Below are 7 sheets that contain chlorine with their band gap, electron affinity and ionisation energy, all computed with LDA using Quantum ESPRESSO. All crystal structures had been relaxed with r2SCAN+D3(BJ) before these calculations.

| crystal | form | band gap (eV) | electron affinity (eV) | ionisation energy (eV) |
|---|---|---|---|---|
| ZrNCl | single layer | 1.9 | 5.0 | 6.9 |
| BiClO | single layer | 2.7 | 5.0 | 7.7 |
| CdCl2 | 3 layers | 3.4 | 4.7 | 8.1 |
| ScCl3 | 2 layers | 3.7 | 4.6 | 8.3 |
| MgCl2 | 3 layers | 4.2 | 3.6 | 7.7 |
| YCl3 | 2 layers | 4.6 | 3.8 | 8.4 |
| AlCl3 | 2 layers | 5.1 | 2.8 | 8.0 |

Crystals with a larger band gap tend to have a smaller electron affinity. Not every pair fits. Although the band gap of YCl3 is larger than that of MgCl2 (4.6 eV, 4.2 eV), its electron affinity, 3.8 eV, is larger than the 3.6 eV of MgCl2.